For 18 crystals of three elements, the maximum atomic spin moment, density of states near the Fermi level and degree of spin polarisation near the Fermi level given here were computed with PBE, using SIESTA 5.4.2. The crystal structures used here had been relaxed beforehand with PBEsol. No calculation lies behind the mean atomic mass, which is determined by the composition given in the formula.

```
crystal    structure  max. spin moment of an atom (μB)  DOS within 0.2 eV of the Fermi level (states/eV per atom)  mean atomic mass (u)  degree of spin polarisation (%)
TiFeO3          Cmcm                               3.6                                                       0.38                 30.34                              100
Fe2Ni5Pt      P4/mmm                               3.0                                                       0.74                 75.03                               60
Fe2Co3Pt3       Fmmm                               2.9                                                       0.82                109.22                               60
Mn2CoNi5        Pmmm                               2.8                                                       1.10                 57.78                               20
MnFeCo2         Imm2                               2.8                                                       0.79                 57.16                                9
Mn2ZnAl       P4/mmm                               2.6                                                       0.67                 50.56                               49
MgFeGe         P-62m                               2.1                                                       0.71                 50.93                               45
ScFeGe         P-62m                               2.0                                                       0.98                 57.81                               48
CoNiPt2           Cm                               1.9                                                       1.14                126.95                               60
Co5Ni4Pd        P3m1                               1.8                                                       1.00                 63.59                               68
LuVO3           Imma                               1.8                                                       0.53                 54.78                              100
GaFe2N          P2_1                               1.7                                                       0.57                 48.85                               58
TaCo2Cu         P3m1                               1.7                                                       0.93                 90.59                               48
Co2NiCu         P3m1                               1.6                                                       0.76                 60.03                               56
Ti3CrN4         C2/m                               1.6                                                       0.38                 31.45                               24
Ti3InO6           R3                               0.9                                                       0.47                 35.44                               68
TaVSe5          I4mm                               0.8                                                       0.57                 89.54                               26
CaCo2P2       I4/mmm                               0.5                                                       0.54                 43.98                               28
```

Crystals with a higher mean atomic mass tend to have a higher density of states near the Fermi level as well, though the trend is not strict. Compare TaVSe5 with MnFeCo2. The former has the higher mean atomic mass, 89.54 u against 57.16 u, but its density of states near the Fermi level is lower, 0.57 states/eV per atom against 0.79 states/eV per atom. The 3 crystals that contain titanium have a mean density of states near the Fermi level of 0.41 states/eV per atom, while the remaining ones average 0.79 states/eV per atom.